The table collects the calculated shear modulus, maximum zone-centre phonon frequency without LO shift and elastic constant C13 of 17 crystals of space group P-6m2, obtained with MACE-MPA-0 as implemented in MACE 0.3.16.

\begin{tabular}{lrrr}
\hline
crystal & shear modulus (GPa) & max. phonon at Γ, no LO shift (cm⁻¹) & C13 (GPa) \\
\hline
Ge3C & 29.5 & 616.7 & 38.8 \\
Cr3Co3Bi2 & 17.4 & 259.7 & 39.2 \\
Ca3ZnO4 & 29.5 & 521.8 & 55.8 \\
BaLiBi & 13.1 & 288.1 & 13.2 \\
CaMg4Mn & 9.7 & 336.6 & 16.2 \\
MgSnN2 & 54.7 & 441.3 & 79.8 \\
ZrW4C5 & 187.5 & 628.9 & 251.3 \\
ScTaGeO & 53.2 & 424.1 & 123.1 \\
NaMg14Ta & 18.1 & 243.3 & 20.1 \\
VMoP2 & 57.4 & 393.9 & 154.9 \\
RuMo3N4 & 139.2 & 587.5 & 230.8 \\
ZrHf7N8 & 148.5 & 586.7 & 147.3 \\
Ti3Fe3Sn2 & 24.8 & 183.4 & 67.0 \\
TaW4C5 & 216.3 & 635.5 & 290.2 \\
Mn6NiIr & 101.8 & 228.8 & 44.4 \\
Ti4ZnPbC2 & 73.4 & 491.1 & 85.0 \\
TiRu6Mo & 110.5 & 199.4 & 184.9 \\
\hline
\end{tabular}

The highest shear modulus in the table is found for TaW4C5 (216.3 GPa), and the lowest shear modulus for CaMg4Mn (9.7 GPa). A broad positive relation between elastic constant C13 and shear modulus is seen: the crystals with a higher elastic constant C13 mostly show a higher shear modulus. An exception to this tendency is provided by ScTaGeO and Mn6NiIr: ScTaGeO has the higher elastic constant C13 of the two (123.1 GPa against 44.4 GPa), yet its shear modulus (53.2 GPa) is lower than that of Mn6NiIr (101.8 GPa). Likewise, the elastic constant C13 of TiRu6Mo is higher than that of ZrHf7N8 (184.9 GPa compared with 147.3 GPa), whereas its shear modulus is lower (110.5 GPa against 148.5 GPa). A mean shear modulus of 126.7 GPa is obtained for the 4 crystals that contain carbon, and one of 59.8 GPa for the rest.